**Computed gap between filled and empty levels and maximum atomic spin moment across germanium-doped crystals**

Calculations with LDA in VASP give the gap between filled and empty levels and maximum atomic spin moment of 7 germanium-doped crystals, collected in the table below. The atoms sit where a prior relaxation with r2SCAN placed them.

```
crystal,crystal structure,defect,gap between filled and empty levels (eV),max. spin moment of an atom (μB)
HgTe,zinc blende,"Ge-doped, cell of 54 atoms",0.000,0.00
MgAl2O4,spinel,"Ge-doped, cell of 56 atoms",0.000,0.30
TaInO4,P2/c,"Ge-doped, cell of 24 atoms",0.000,0.25
Zr3Si3N8,R3,"Ge-doped, cell of 28 atoms",0.000,0.11
MgSiP2,I-42d,"Ge-doped, cell of 40 atoms",0.050,0.24
LiGaTe2,I-42d,"Ge-doped, cell of 40 atoms",0.066,0.12
LaAlO3,Cmcm,"Ge-doped, cell of 30 atoms",0.253,0.26
```

Looking at maximum atomic spin moment alone, Ge-doped MgAl2O4 leads with 0.30 μB, and Ge-doped HgTe trails with 0.00 μB. In this table, maximum atomic spin moment and gap between filled and empty levels show no clear relation to each other. Among the 3 crystals that contain oxygen, the mean maximum atomic spin moment is 0.27 μB. For all the others it is 0.12 μB.